### Calculated values of volume per atom, minimum optical phonon frequency and maximum zone-centre phonon frequency without LO shift for crystals that contain indium

For 7 crystals that contain indium, the table gives the volume per atom, minimum optical phonon frequency and maximum zone-centre phonon frequency without LO shift. The values come from calculations with MACE-MPA-0, carried out in MACE. Unlike the other columns, the mean atomic mass requires no calculation beyond the formula.

| crystal | structure | volume per atom (Å³) | mean atomic mass (u) | min. optical phonon at Γ (cm⁻¹) | max. phonon at Γ, no LO shift (cm⁻¹) |
|---|---|---|---|---|---|
| ScInN2 | P4/mmm | 12.3 | 47 | 145.53 | 466.6 |
| Y6ScInN8 | P2/m | 14.2 | 50 | 85.53 | 558.5 |
| LaInRh2Pb | I4mm | 23.6 | 133 | 32.38 | 192.4 |
| GaIn3As3P | Pmm2 | 27.4 | 84 | 51.63 | 306.5 |
| In5Sn | R32 | 27.4 | 115 | 18.55 | 94.2 |
| AlInSbP | Pmm2 | 27.6 | 74 | 66.24 | 360.1 |
| In3SbP2 | I-4m2 | 29.6 | 88 | 51.43 | 298.3 |

At 145.53 cm⁻¹, the minimum optical phonon frequency of ScInN2 is the highest in the table. At the other end stands In5Sn, with 18.55 cm⁻¹. Crystals with a higher maximum zone-centre phonon frequency without LO shift tend to have a higher minimum optical phonon frequency as well. Compare Y6ScInN8 with ScInN2. The maximum zone-centre phonon frequency without LO shift is 558.5 cm⁻¹ for Y6ScInN8 and 466.6 cm⁻¹ for ScInN2. The minimum optical phonon frequency, however, is 85.53 cm⁻¹ for Y6ScInN8 and 145.53 cm⁻¹ for ScInN2, so it is lower for Y6ScInN8.